**Band gap and formation energy in a set of crystals of space group Cmcm that contain selenium**

The table covers 13 crystals of space group Cmcm that contain selenium. Its columns give the band gap and formation energy, computed with PBE in GPAW 26.7.0. Mean atomic mass comes from the chemical formula alone. No calculation was needed for it.

| crystal | band gap (eV) | mean atomic mass (u) | formation energy (eV/atom) |
|---|---|---|---|
| CdSeO4 | 1.75 | 42.56 | -0.8296 |
| CaCuSeO | 0.00 | 49.65 | -1.3013 |
| MgMn2Se3 | 0.53 | 61.85 | -0.6730 |
| BaNiSeO | 0.00 | 72.75 | -1.3469 |
| BaCoSeO | 0.00 | 72.81 | -1.3633 |
| BaCdSeO | 1.05 | 86.18 | -1.5371 |
| LiHf2CuSe5 | 0.45 | 91.37 | -1.1367 |
| RbInSe | 0.00 | 93.09 | -0.4885 |
| NaHf2CuSe5 | 0.54 | 93.15 | -1.1593 |
| CsYCdSe3 | 2.09 | 95.19 | -1.3885 |
| CsYCdTe2Se | 1.55 | 111.40 | -1.1987 |
| RbHgSe | 0.00 | 121.68 | -0.4476 |
| Ga2Tl2Te3Se | 0.54 | 126.25 | -0.4124 |

Knowing the formation energy of a crystal here does not help to guess its band gap. A near match in formation energy (-1.3633 eV/atom for BaCoSeO, -1.3885 eV/atom for CsYCdSe3) does not mean a near match in band gap. Here it is 0.00 eV against 2.09 eV.